## Films that contain oxygen: minimum direct gap and surface energy

Below are 7 films that contain oxygen with their minimum direct gap and surface energy. Each value was computed in the unnamed code at the HSE06 level.

```
crystal           crystal structure    film  minimum direct gap (eV)  surface energy (J/m²)
SnO2(101)                    rutile   5.3 Å                     2.44                    1.5
SrSnO3(001)                    Pnma  11.4 Å                     2.94                    1.3
Mg2ZnCdO4(11-20)               P3m1   6.7 Å                     3.03                    1.0
Li3AlGa2O6(010)                  Cm  13.8 Å                     3.30                    0.8
ThZrTiO6(010)                    Cm   7.8 Å                     5.08                    1.0
RbReO4(001)                  I4_1/a  13.0 Å                     5.96                    0.1
GaHO2(010)                     Pnma   7.4 Å                     4.37                    1.3
```

In most cases, where the surface energy is higher, the minimum direct gap is smaller. GaHO2(010) goes against this. Its surface energy is higher than that of Mg2ZnCdO4(11-20) (1.3 J/m² against 1.0 J/m²). Yet its minimum direct gap is larger (4.37 eV against 3.03 eV). The minimum direct gap is largest for RbReO4(001) and smallest for SnO2(101). The two values are 5.96 eV and 2.44 eV.